Maximum atomic spin moments of crystals of four elements

Listed here are 8 crystals of four elements together with their maximum atomic spin moments. The calculations used r2SCAN as implemented in VASP. The structures used here had earlier been relaxed with PBE+U. The mean atomic mass follows directly from each formula and is not a result of the calculations.

```
crystal      structure  mean atomic mass (u)  max. spin moment of an atom (μB)
RbNaMnO2          Cccm                  39.1                              4.32
Sr4Fe6WO16        Fmm2                  41.7                              3.95
Cr3Fe2PdO8        C2/m                  35.9                              3.72
Cs4SrCo3F12         P1                  51.2                              2.76
K3NiSi2O7     P6_3/mmc                  26.5                              1.90
LaCrBO5           P3_1                  35.2                              1.89
MgCdNiF6         P-31c                  34.4                              1.76
NiHgAs2O7         C2/c                  47.4                              1.71
```

No clear trend links maximum atomic spin moment to mean atomic mass in this set.